**Calculated effective electron mass, mean nearest-neighbour distance and effective hole mass of single layers that contain tellurium**

The following values of effective electron mass, mean nearest-neighbour distance and effective hole mass were computed for 7 single layers that contain tellurium. All calculations were performed with LDA in SIESTA.

| crystal | electron mass (mₑ) | mean nearest-neighbour distance (Å) | hole mass (mₑ) |
|---|---|---|---|
| Bi2Te3 | 0.090 | 3.08 | 0.507 |
| GeSnBi4Te8 | 0.099 | 3.03 | 0.549 |
| BaBi2Te4 | 0.110 | 3.16 | 0.492 |
| GaIn5Te2Se4 | 0.160 | 2.64 | 0.230 |
| In4Te2SeS | 0.192 | 2.65 | 0.245 |
| BaIn2Te4 | 0.292 | 3.03 | 0.312 |
| WTe2 | 0.331 | 2.72 | 0.426 |

As a rule, though not without exceptions, the effective hole mass is larger for those crystals whose mean nearest-neighbour distance is larger. Exceptions do occur. For BaBi2Te4, a mean nearest-neighbour distance of 3.16 Å is found together with an effective hole mass of 0.492 mₑ, and for GeSnBi4Te8, a mean nearest-neighbour distance of 3.03 Å together with an effective hole mass of 0.549 mₑ. Thus BaBi2Te4 has the larger mean nearest-neighbour distance, but its effective hole mass is smaller. The mean nearest-neighbour distance ranges from 2.64 Å for GaIn5Te2Se4 to 3.16 Å for BaBi2Te4.